## Mean nearest-neighbour distance, band gap and density of states near the Fermi level for a set of crystals that contain magnesium

The table below lists the mean nearest-neighbour distance, band gap and density of states near the Fermi level of 12 crystals that contain magnesium, all calculated with PBEsol in VASP.

| crystal | mean nearest-neighbour distance (Å) | band gap (eV) | DOS within 0.2 eV of the Fermi level (states/eV per atom) |
|---|---|---|---|
| Mg2Sc6O (Fm-3m) | 2.426 | 0.000 | 1.1 |
| Mg4PbAs2P2 (P4/mmm) | 2.619 | 0.000 | 0.6 |
| Mg4PbBi2P2 (P4/mmm) | 2.689 | 0.000 | 0.6 |
| MgGaNi2 (Heusler) | 2.529 | 0.000 | 0.6 |
| MgN2 (I4/mmm) | 1.550 | 0.000 | 0.5 |
| MgAl2 (P-3m1) | 2.860 | 0.000 | 0.4 |
| Mg3GaC (Pm-3m) | 2.368 | 0.000 | 0.3 |
| MgSn (R-3m) | 3.045 | 0.000 | 0.3 |
| Mg2SeSO2 (R3m) | 1.938 | 0.000 | 0.2 |
| MgZn2Cu (Heusler) | 2.642 | 0.000 | 0.2 |
| MgAuP (P4/nmm) | 2.594 | 0.000 | 0.1 |
| BaMgCd2O4 (P4/mmm) | 2.287 | 0.000 | 0.1 |

The mean nearest-neighbour distance ranges from 1.550 Å for MgN2 to 3.045 Å for MgSn. There is no evident connection here between the mean nearest-neighbour distance and the density of states near the Fermi level. Consider Mg4PbAs2P2 and MgAuP: their mean nearest-neighbour distances nearly coincide (2.619 Å and 2.594 Å), whereas the density of states near the Fermi level is 0.6 states/eV per atom for the former and 0.1 states/eV per atom for the latter. It should be kept in mind that such calculations say nothing about whether every one of these crystals can be synthesised. Some are known only on paper.